Volume per atom, minimum direct gap, density and effective electron mass across crystals that contain nitrogen

The values in this table are volume per atom, minimum direct gap, density and effective electron mass for 6 crystals that contain nitrogen, calculated in VASP at the r2SCAN level.

```
crystal,structure,volume per atom (Å³),minimum direct gap (eV),density (g/cm³),electron mass (mₑ)
Li3N,P6_3/mmc,8.43,2.659,1.71,0.35
Sc2AlGa2N5,C2/m,10.09,1.984,5.37,0.51
AlIn2BN4,I-4,11.17,1.873,6.01,0.23
ScCuNF,P3m1,14.72,1.675,3.99,0.57
YSc4N5,R-3m,12.09,1.183,4.65,0.23
AlGa2In3N6,Cm,13.15,1.075,6.26,0.13
```

- On the whole, the minimum direct gap goes down as the volume per atom goes up: where the volume per atom is larger, the minimum direct gap is usually smaller.
- The trend does not hold everywhere. ScCuNF has a larger volume per atom than YSc4N5 (14.72 Å³ vs. 12.09 Å³), and still its minimum direct gap (1.675 eV) is larger than that of YSc4N5 (1.183 eV).
- Looking at the volume per atom, the range runs from 8.43 Å³ for Li3N up to 14.72 Å³ for ScCuNF.